## Calculated formation energy, density of states near the Fermi level, mean nearest-neighbour distance and band gap of crystals that contain yttrium

Using VASP, the formation energy, density of states near the Fermi level, mean nearest-neighbour distance and band gap of 10 crystals that contain yttrium were calculated with PBEsol. The results are tabulated below.

| crystal | formation energy (eV/atom) | DOS within 0.2 eV of the Fermi level (states/eV per atom) | mean nearest-neighbour distance (Å) | band gap (eV) |
|---|---|---|---|---|
| YAl2InAs4 (P4/mmm) | −0.41 | 0.328 | 2.73 | 0.00 |
| YPtSn2 (P4/mmm) | −0.67 | 0.497 | 3.09 | 0.00 |
| YMg2 (cubic Laves) | −0.08 | 1.122 | 3.17 | 0.00 |
| Y6ZnGaC2 (Fm-3m) | −0.38 | 1.175 | 2.61 | 0.00 |
| CaYMg4 (F-43m) | −0.09 | 0.703 | 3.19 | 0.00 |
| YZr2 (R-3m) | 0.10 | 1.364 | 3.15 | 0.00 |
| BaY2PdO5 (Immm) | −2.61 | 0.480 | 2.21 | 0.00 |
| YScTe2 (R-3m) | −1.26 | 0.663 | 2.94 | 0.00 |
| YFeS3 (cubic perovskite) | −0.85 | 0.860 | 2.41 | 0.00 |
| Y2NiSi3 (P-6m2) | −0.77 | 0.745 | 2.53 | 0.00 |

Where the mean nearest-neighbour distance is larger, the formation energy is usually higher too. An exception is seen for YPtSn2 and Y6ZnGaC2: YPtSn2 has the larger mean nearest-neighbour distance of the two (3.09 Å against 2.61 Å), yet its formation energy is lower (−0.67 eV/atom against −0.38 eV/atom). CaYMg4 shows the largest mean nearest-neighbour distance of the table and BaY2PdO5 the smallest.